Computed degree of spin polarisation near the Fermi level, mean nearest-neighbour distance and maximum atomic spin moment for crystals of two elements

The table below collects the degree of spin polarisation near the Fermi level, mean nearest-neighbour distance and maximum atomic spin moment for 11 crystals of two elements, computed with BEEF-vdW in VASP.

| crystal | degree of spin polarisation (%) | mean nearest-neighbour distance (Å) | max. spin moment of an atom (μB) |
|---|---|---|---|
| Ti3Cu4 (I4/mmm) | 3.1 | 2.6134 | 0.341 |
| TiCu3 (Cu3Au type) | 37.1 | 2.6944 | 0.862 |
| VCo2 (Immm) | 38.0 | 2.5074 | 1.016 |
| CoPt3 (Cu3Au type) | 40.1 | 2.7631 | 2.040 |
| Ti3Co4 (I4/mmm) | 41.7 | 2.5422 | 1.382 |
| FeCo (CsCl type) | 62.3 | 2.4697 | 2.796 |
| CoNi (WC type) | 73.2 | 2.4963 | 1.725 |
| CoNi2 (CdI2 type) | 75.7 | 2.4912 | 1.744 |
| Ni2Pt (CdI2 type) | 76.3 | 2.5363 | 0.747 |
| VO2 (P4_2/mnm) | 99.5 | 1.9311 | 1.074 |
| VO2 (rutile) | 99.5 | 1.9312 | 1.074 |

The 3 crystals that contain titanium have a mean degree of spin polarisation near the Fermi level of 27.3 %, and the rest a mean of 70.6 %. Most of the time, the crystal with the larger mean nearest-neighbour distance is the one with the lower degree of spin polarisation near the Fermi level. Not every pair fits. With 2.5363 Å, Ni2Pt has a larger mean nearest-neighbour distance than FeCo (2.4697 Å), and still its degree of spin polarisation near the Fermi level of 76.3 % is higher than that of FeCo, 62.3 %.